Data set: defect formation energy and density of states near the Fermi level of point defects in crystals that contain carbon

GPAW was used with PBE to calculate the defect formation energy and density of states near the Fermi level of the 7 point defects in crystals that contain carbon tabulated below.

\begin{tabular}{lrrrr}
\hline
crystal & crystal structure & defect & defect formation energy (eV) & DOS within 0.4 eV of the Fermi level (states/eV per atom) \\
\hline
Ta3NbC4 & P4/mmm & Ta vacancy (site 2 of 2), cell of 31 atoms & 4.27 & 0.3 \\
Ti4AlCdC2 & P-6m2 & Al vacancy, cell of 31 atoms & 2.82 & 0.7 \\
Ge5C & P-62m & C-on-Ge antisite (next to 1 C), cell of 36 atoms & 2.84 & 0.1 \\
WC & WC type & C interstitial, +0.5\% biaxial strain in the (0001) plane, cell of 37 atoms & 5.40 & 0.1 \\
Si4Ge2SnC3 & Cm & Ge interstitial, cell of 31 atoms & 1.84 & 0.2 \\
Si7C & Amm2 & Si-on-C antisite, cell of 32 atoms & -1.94 & 0.1 \\
Si2GeC & P-4m2 & Ge interstitial, cell of 33 atoms & 2.27 & 0.2 \\
\hline
\end{tabular}

Across the set, defect formation energy ranges from -1.94 eV for the Si-on-C antisite in Si7C to 5.40 eV for the C interstitial in WC. The defect formation energy of a crystal here gives little indication of its density of states near the Fermi level. Although their defect formation energy is almost identical, 2.82 eV for the Al vacancy in Ti4AlCdC2 and 2.84 eV for the C-on-Ge antisite in Ge5C, the two differ markedly in density of states near the Fermi level: 0.7 states/eV per atom against 0.1 states/eV per atom. The defects are treated as neutral. Atoms added or removed are taken from or returned to the pure elements.